Table of density and volume per atom: crystals of space group P3m1

This table holds calculated density and volume per atom for 10 crystals of space group P3m1. The method was PBEsol+D3(BJ), and the program was Quantum ESPRESSO 7.5.

```
crystal	density (g/cm³)	volume per atom (Å³)
AlBN2	3.373	8.1
Mg4SiGeO8	3.683	10.5
Cd4SiGeO8	6.104	13.2
Al2BP2N	2.844	13.7
AlBP2	2.693	15.4
Al2GaP2N	3.359	16.5
Al2InP2N	3.772	18.0
GaAlP2	3.333	19.8
Al2AsP	3.149	21.1
AlInP2	3.815	22.2
```

In these data, density does not follow volume per atom in any clear way. For reference: density equals mean atomic mass divided by volume per atom, times 1.6605 to go from u/Å³ to g/cm³. Mean volume per atom: 18.1 Å³ for the 7 crystals that contain phosphorus, 10.6 Å³ for the others. The largest volume per atom is that of AlInP2, at 22.2 Å³, and the smallest is that of AlBN2, at 8.1 Å³.